The table lists Fermi velocity, density, maximum zone-centre phonon frequency without LO shift and volume per atom for 8 crystals of three elements. All values were calculated at the PBEsol level with CP2K.

```json
[
  {"crystal": "NbSiC2", "structure": "P3m1", "mean Fermi velocity (×10⁵ m/s)": 3.100, "density (g/cm³)": 4.93, "max. phonon at Γ, no LO shift (cm⁻¹)": 716.0, "volume per atom (Å³)": 12.2},
  {"crystal": "CdPd2Pt", "structure": "C2/m", "mean Fermi velocity (×10⁵ m/s)": 3.241, "density (g/cm³)": 13.71, "max. phonon at Γ, no LO shift (cm⁻¹)": 214.8, "volume per atom (Å³)": 15.8},
  {"crystal": "VMoN2", "structure": "P-3m1", "mean Fermi velocity (×10⁵ m/s)": 5.012, "density (g/cm³)": 7.88, "max. phonon at Γ, no LO shift (cm⁻¹)": 642.5, "volume per atom (Å³)": 9.2},
  {"crystal": "ZnHgSe2", "structure": "R-3m", "mean Fermi velocity (×10⁵ m/s)": 5.162, "density (g/cm³)": 8.45, "max. phonon at Γ, no LO shift (cm⁻¹)": 150.9, "volume per atom (Å³)": 20.8},
  {"crystal": "ScAlSb2", "structure": "P4/mmm", "mean Fermi velocity (×10⁵ m/s)": 5.433, "density (g/cm³)": 5.27, "max. phonon at Γ, no LO shift (cm⁻¹)": 234.3, "volume per atom (Å³)": 24.8},
  {"crystal": "TaVC2", "structure": "P4/mmm", "mean Fermi velocity (×10⁵ m/s)": 5.440, "density (g/cm³)": 10.67, "max. phonon at Γ, no LO shift (cm⁻¹)": 700.3, "volume per atom (Å³)": 10.0},
  {"crystal": "TiMoC2", "structure": "P-6m2", "mean Fermi velocity (×10⁵ m/s)": 5.765, "density (g/cm³)": 5.95, "max. phonon at Γ, no LO shift (cm⁻¹)": 708.8, "volume per atom (Å³)": 11.7},
  {"crystal": "LiNiSn2", "structure": "P-3m1", "mean Fermi velocity (×10⁵ m/s)": 7.398, "density (g/cm³)": 6.35, "max. phonon at Γ, no LO shift (cm⁻¹)": 354.6, "volume per atom (Å³)": 19.8}
]
```

The values of volume per atom give no clear indication of Fermi velocity here. Fermi velocity: maximum 7.398 ×10⁵ m/s for LiNiSn2, minimum 3.100 ×10⁵ m/s for NbSiC2.